### Films with (11-20) faces, calculated ionisation energy and electron affinity

For 9 films with (11-20) faces, the ionisation energy and electron affinity were calculated with HSE06@PBE using GPAW. The results are given below. The crystal structures had been relaxed beforehand with PBEsol.

```
crystal          crystal structure             film  ionisation energy (eV)  electron affinity (eV)
SrCdF4(11-20)                 R-3m            5.9 Å                   8.179                     2.2
CsKBr2(11-20)                P-3m1            9.4 Å                   6.607                     1.5
ZnSiN2(11-20)                 P3m1            6.1 Å                   6.387                     3.6
MgSiN2(11-20)                  R3m            4.6 Å                   5.954                     3.4
Zn3Te2Se(11-20)               P3m1            8.4 Å                   5.855                     3.2
Cd2PI(11-20)                  P3m1            6.5 Å                   5.828                     3.5
SiGe(11-20)               wurtzite  5.9 Å, H-capped                   5.489                     2.7
Mg2AsI(11-20)                 P3m1            6.2 Å                   5.279                     3.8
Mg3P2(11-20)                 P-3m1            6.2 Å                   5.023                     3.7
```

Of the crystals listed, Mg2AsI(11-20) has the largest electron affinity (3.8 eV) and CsKBr2(11-20) the smallest electron affinity (1.5 eV). As a rule, though with exceptions, the crystals with a larger electron affinity have a lower ionisation energy. The tendency does not hold for ZnSiN2(11-20) and SiGe(11-20). The electron affinity of ZnSiN2(11-20) is larger, 3.6 eV against 2.7 eV, but its ionisation energy, 6.387 eV, is higher than that of SiGe(11-20), 5.489 eV.